The minimum direct gaps shown below were computed for 10 crystals that contain germanium using rSCAN in VASP. Before these calculations, the crystal structures had been relaxed with r2SCAN. Note that the mean atomic mass is determined by the composition, not by the calculations.

| crystal | structure | minimum direct gap (eV) | mean atomic mass (u) |
|---|---|---|---|
| MgZnGe2O6 | Cm | 1.065 | 33.09 |
| Zn2Ge2Sb3P | C2 | 0.412 | 84.03 |
| SiGeO4 | C222_1 | 5.079 | 27.45 |
| Si14GePb | P-4m2 | 0.210 | 42.06 |
| Li2GeSe3 | Imm2 | 0.983 | 53.90 |
| ZnGeO2 | Cmmm | 1.053 | 42.50 |
| Si5GeSn2 | Cmm2 | 0.387 | 56.31 |
| HfSi3Ge2N8 | C2 | 2.591 | 37.15 |
| Mg2CdGe3O6 | Cm | 1.718 | 39.58 |
| Si2GeN4 | P2_1/m | 4.378 | 26.40 |

A higher mean atomic mass generally goes along with a smaller minimum direct gap in this set. An example of an exception is provided by Zn2Ge2Sb3P and Si14GePb. The mean atomic mass is higher for Zn2Ge2Sb3P (84.03 u) than for Si14GePb (42.06 u), but the minimum direct gap is larger for Zn2Ge2Sb3P, at 0.412 eV against 0.210 eV. In terms of minimum direct gap, the table spans from Si14GePb, at 0.210 eV, up to SiGeO4, at 5.079 eV.